**Band gaps computed for crystals that contain lead**

The table lists the band gaps of 15 crystals that contain lead, calculated with LAK in VASP 6.6.1. These calculations start from structures relaxed with PBE+D3(BJ). The mean atomic mass is not a calculated result. It follows directly from the formula.

| crystal | structure | mean atomic mass (u) | band gap (eV) |
|---|---|---|---|
| TiAl2PbO6 | P-3m1 | 40.50 | 0.000 |
| GePbCO | P3m1 | 76.96 | 0.000 |
| Al2SiPbO6 | P-3m1 | 38.52 | 0.189 |
| Ba2SnPbH8 | P4mm | 50.72 | 0.481 |
| Sn3PbO4 | Amm2 | 78.42 | 0.500 |
| HgPbTeSe | P6_3mc | 153.59 | 0.571 |
| SnPb3O4 | Pm | 100.54 | 1.978 |
| MgPbO2 | P4mm | 65.88 | 1.993 |
| PbI2 | R-3m | 153.67 | 2.729 |
| ZrGePb2O6 | Amm2 | 67.42 | 2.850 |
| ZrGePb2O6 | Pmm2 | 67.42 | 2.967 |
| ZrGePb2O6 | I4mm | 67.42 | 3.301 |
| Ba2SnPbCl8 | P4mm | 73.68 | 3.586 |
| Ba2SnPbF8 | P4mm | 62.71 | 3.806 |
| SiPbCl6 | C2 | 56.00 | 4.047 |

In this table the mean atomic mass and the band gap show no clear relation. The mean atomic mass hardly separates HgPbTeSe (153.59 u) from PbI2 (153.67 u). Their band gaps, 0.571 eV and 2.729 eV, are clearly apart.